In this example, the unnamed code and PBEsol were used to calculate the effective electron mass and minimum optical phonon frequency for 19 crystals that contain oxygen, and the results are collected in the table below.

| crystal | electron mass (mₑ) | min. optical phonon at Γ (cm⁻¹) |
|---|---|---|
| Zr3SnPb2O9 (P-3m1) | 0.29 | -150.46 |
| BaSrO4 (Cmmm) | 0.58 | -131.25 |
| MgPb2TeO6 (Fm-3m) | 0.47 | -117.31 |
| BaSrTi2O6 (Amm2) | 0.63 | -47.09 |
| ScGaN2O8 (P-4) | 2.59 | -39.23 |
| Ba2TiPbO6 (Fm-3m) | 0.37 | -27.12 |
| Ga3AsP2O12 (C2) | 0.57 | 47.50 |
| La2Ti2O7 (Cmc2_1) | 1.40 | 49.65 |
| CuBiO2 (R-3m) | 0.39 | 54.51 |
| SrBiIO2 (Cmcm) | 0.54 | 54.81 |
| Mg2Zn3CdO6 (Cm) | 0.19 | 59.66 |
| Lu2ScAlO6 (P-6m2) | 0.85 | 72.51 |
| Zr4HfO10 (R-3m) | 0.82 | 78.48 |
| Zn2GaNO2 (Cmc2_1) | 0.15 | 102.37 |
| Sc3ZnGaCdO8 (R3m) | 0.32 | 108.02 |
| MgTiGeO5 (Amm2) | 1.03 | 114.42 |
| Mg3ZnGe2O8 (R-3m) | 0.29 | 138.89 |
| YScV2O8 (I-4) | 2.05 | 155.85 |
| NaLiAl2O4 (C2/m) | 0.44 | 178.41 |

Looking down the column, NaLiAl2O4 has the highest minimum optical phonon frequency in the table (178.41 cm⁻¹), while Zr3SnPb2O9 has the lowest (-150.46 cm⁻¹). A first guess might be that minimum optical phonon frequency and effective electron mass go together, but in this table they show no clear relation.

Some phonon frequencies in a table like this one can be negative. By convention these stand for imaginary frequencies, which show that the structure is not stable in this form.